Crystals of four elements compared by elastic constant C11 and volume per atom

This table gives elastic constant C11 and volume per atom for 9 crystals of four elements. None of these values are measured. They come from PET-OMat-S calculations carried out in UPET 0.3.1.

| crystal | structure | C11 (GPa) | volume per atom (Å³) |
|---|---|---|---|
| Mg4Cd4Te7Se | P3m1 | 54 | 34.531 |
| HfTi3CrN5 | I4mm | 443 | 9.998 |
| Al3CoNiAg | P3m1 | 236 | 13.350 |
| CoNi3Cu8Ag4 | P3m1 | 209 | 13.157 |
| ZrTi2WN4 | P-3m1 | 425 | 10.596 |
| Zn2Cd3TeS4 | I-4m2 | 86 | 25.367 |
| Sr2HfCrO6 | P4/mmm | 272 | 13.010 |
| TiWCS | P-6m2 | 322 | 12.675 |
| Ni2Pd2SiGe | P-6m2 | 74 | 13.332 |

The elastic constant C11 and the volume per atom tend to move in opposite directions here: a higher elastic constant C11 usually comes with a smaller volume per atom. Al3CoNiAg and CoNi3Cu8Ag4 go against this trend. Al3CoNiAg has the higher elastic constant C11 of the two (236 GPa against 209 GPa), yet its volume per atom (13.350 Å³) is larger than that of CoNi3Cu8Ag4 (13.157 Å³).